Below are the calculated mean nearest-neighbour distance, elastic constant C44, density and shear modulus of 11 crystals that contain arsenic. The calculations used LDA as implemented in SIESTA 5.4.2.

```
crystal     structure  mean nearest-neighbour distance (Å)  C44 (GPa)  density (g/cm³)  shear modulus (GPa)
MgHg2AsP         P3m1                                2.683      23.21              8.5                 15.8
B2SbAs          P-4m2                                2.139     120.65              5.8                103.0
In2AsP            R3m                                2.560      26.79              5.3                 30.5
In2AsP          P-4m2                                2.567      40.44              5.3                 30.6
Ga3As2P         I-4m2                                2.400      60.68              5.0                 48.1
Al2CuAsTe2      I-4m2                                2.495      38.97              4.9                 30.0
ScAlAs2        P4/mmm                                2.645      28.90              4.9                 48.3
Na2MgZnAs2      P-4m2                                2.716      20.70              3.9                 26.9
Mg4AsBr5        P-62m                                2.591      13.38              3.5                  8.4
Li3As           Fm-3m                                2.606      66.37              2.9                 39.7
Mg4AsCl5        P-62m                                2.483      12.47              2.4                  9.5
```

Crystals with a higher shear modulus tend to have a higher elastic constant C44 as well, though not in every case. The comparison of ScAlAs2 with In2AsP (P-4m2) runs against the tendency: the shear modulus of ScAlAs2 is higher (48.3 GPa against 30.6 GPa), whereas its elastic constant C44 is lower (28.90 GPa against 40.44 GPa).

Among the 4 crystals that contain magnesium, the shear modulus averages 15.2 GPa. For the remaining crystals, the average is 47.2 GPa. The shear modulus ranges from 8.4 GPa for Mg4AsBr5 to 103.0 GPa for B2SbAs.

Calculations of this kind do not show whether all of these crystals can be made, and some of them exist only on paper.